The table lists the lattice parameter b and lattice parameter a of 8 crystals of space group Pna2_1, as calculated with PET-MAD-S 1.6+D3(BJ) in UPET.

| crystal | b (Å) | a (Å) |
|---|---|---|
| InAgS2 | 8.253 | 7.01 |
| ScInN2 | 7.105 | 6.16 |
| ScAlN2 | 6.738 | 5.76 |
| ZnSnN2 | 6.714 | 5.83 |
| InAlN2 | 6.627 | 5.70 |
| MgSiN2 | 6.432 | 5.25 |
| ZnGeN2 | 6.398 | 5.43 |
| ZnSiN2 | 6.237 | 5.21 |

The largest lattice parameter a in the table is found for InAgS2 (7.01 Å), the smallest for ZnSiN2 (5.21 Å). In general, the lattice parameter a is larger where the lattice parameter b is larger. One exception is given by ScAlN2 and ZnSnN2, with values of lattice parameter b of 6.738 Å and 6.714 Å and values of lattice parameter a of 5.76 Å and 5.83 Å. Here the crystal with the larger lattice parameter b, ScAlN2, has the smaller lattice parameter a. The lattice parameter a increases steadily down the group in the series ZnSiN2 5.21 Å, ZnGeN2 5.43 Å, ZnSnN2 5.83 Å, in which only one element is varied. Among the listed crystals, 3 contain indium. Their mean lattice parameter a is 6.29 Å, compared with 5.50 Å for the rest.